The table lists the substitution energy, distance to the site's neighbours and change in volume per atom of 14 vanadium-doped crystals, calculated with PET-MAD-S 1.6 in UPET.

| crystal | crystal structure | defect | substitution energy (eV) | mean distance to neighbours (Å) | change in volume (%) |
|---|---|---|---|---|---|
| TaSiC2 | P3m1 | V-doped, cell of 36 atoms | -0.253 | 2.0066 | 0.31 |
| WSi4C5 | R3m | V-doped, cell of 40 atoms | -1.052 | 1.9961 | -0.28 |
| TaAs | I4_1md | V-doped, cell of 36 atoms | 0.238 | 2.5633 | -0.59 |
| Mo3Ge | Pm-3n | V-doped, cell of 32 atoms | -0.529 | 2.8482 | -0.60 |
| W2MoN3 | Cm | V-doped, cell of 36 atoms | -2.076 | 2.1622 | -0.70 |
| TiMoN2 | P6_3/mmc | V-doped, cell of 32 atoms | -1.208 | 2.1257 | -0.75 |
| NbRu3 | Cu3Au type | V-doped, cell of 32 atoms | 0.432 | 2.6876 | -0.81 |
| ReO3 | ReO3 type | V-doped, cell of 32 atoms | -1.653 | 1.8786 | -0.89 |
| Nb3S4 | P6_3/m | V-doped, cell of 28 atoms | 0.507 | 2.5554 | -1.06 |
| Sc4InN3 | P6_3/mmc | V-doped, cell of 48 atoms | 1.924 | 2.0325 | -1.08 |
| Na2TiCuS4 | P-6m2 | V-doped, cell of 32 atoms | 1.167 | 2.2442 | -1.16 |
| Ta3NbC4 | Pm-3m | V-doped, cell of 32 atoms | 0.245 | 2.1599 | -1.22 |
| ZrTaN2 | P-6m2 | V-doped, cell of 36 atoms | 1.704 | 2.2200 | -1.26 |
| HfC | rock salt | V-doped, cell of 32 atoms | 1.693 | 2.2289 | -1.81 |

A higher substitution energy mostly goes with a smaller change in volume per atom. Compared with V-doped ReO3, V-doped TaAs has a higher substitution energy, 0.238 eV against -1.653 eV, and nevertheless a larger change in volume per atom, -0.59 % against -0.89 %. The comparison of V-doped TaSiC2 with V-doped W2MoN3 shows the same kind of deviation, as V-doped TaSiC2 has a higher substitution energy, -0.253 eV compared with -2.076 eV, and nevertheless a larger change in volume per atom, 0.31 % compared with -0.70 %. With 1.924 eV, V-doped Sc4InN3 shows the highest substitution energy. V-doped W2MoN3 shows the lowest, with -2.076 eV. Only neutral defects are treated, with energies computed for exchange of atoms with the pure elements.